Each row is one of 11 crystals of space group P4/mmm that contain oxygen. The columns give minimum optical phonon frequency and mean nearest-neighbour distance. Every value was calculated with SevenNet-l3i5, using SevenNet 0.13.0.

| crystal | min. optical phonon at Γ (cm⁻¹) | mean nearest-neighbour distance (Å) |
|---|---|---|
| Sr2NbPO6 | -602 | 2.085 |
| Mg2CdFeO4 | -294 | 2.149 |
| Mg2ZrSnO6 | -294 | 2.195 |
| ZrNbGe2O6 | -270 | 2.162 |
| La2SnPbO6 | -238 | 2.277 |
| LiZr2BiO6 | -221 | 2.233 |
| SrCaPb2O6 | -221 | 2.311 |
| BaHf2PbO6 | -80 | 2.257 |
| Sr3Zr2NbO9 | -64 | 2.237 |
| CsLaBi2O7 | 33 | 2.264 |
| Ba3ZrSn2O9 | 72 | 2.269 |

Sorting by mean nearest-neighbour distance roughly sorts by minimum optical phonon frequency too. The crystals with a larger mean nearest-neighbour distance mostly show a higher minimum optical phonon frequency. Not every pair fits. For La2SnPbO6, the mean nearest-neighbour distance is 2.277 Å, larger than the 2.237 Å of Sr3Zr2NbO9. Its minimum optical phonon frequency of -238 cm⁻¹ is lower than the -64 cm⁻¹ of Sr3Zr2NbO9. The minimum optical phonon frequency spans from -602 cm⁻¹ for Sr2NbPO6 to 72 cm⁻¹ for Ba3ZrSn2O9. Some phonon frequencies in the table are negative. These are imaginary frequencies. They mean the structure is not stable in this form. Whether each crystal can be made is not shown here. Some are purely hypothetical.